For 7 crystals of space group P4mm that contain ruthenium, the table gives the Fermi velocity, density of states near the Fermi level and formation energy. These are calculated values, obtained with PBE in CP2K. Unlike the other columns, the mean atomic mass needs no calculation of this kind, since the formula alone fixes it.

```
crystal,mean Fermi velocity (×10⁵ m/s),DOS within 0.2 eV of the Fermi level (states/eV per atom),mean atomic mass (u),formation energy (eV/atom)
IrRuSiGe,4.8,0.5,98.5,-0.252
PtRuSiGe,4.5,0.4,99.2,-0.265
NiPtRu2,3.7,1.3,114.0,0.011
AlGaCoRu,3.6,0.6,64.2,-0.403
TaAlNiRu,3.0,0.9,91.9,-0.453
AlCuIrRu,2.7,0.9,96.0,-0.170
TiTaAlRu,2.5,1.1,89.2,-0.327
```

Crystals with a higher mean atomic mass mostly have a higher formation energy as well. PtRuSiGe and AlCuIrRu go against the tendency. Although the mean atomic mass of PtRuSiGe is higher (99.2 u versus 96.0 u), its formation energy is lower than that of AlCuIrRu (-0.265 eV/atom versus -0.170 eV/atom). Splitting the table in two, we find a mean formation energy of -0.338 eV/atom for the 4 crystals that contain aluminium and of -0.169 eV/atom for the rest. The formation energy ranges from -0.453 eV/atom for TaAlNiRu up to 0.011 eV/atom for NiPtRu2.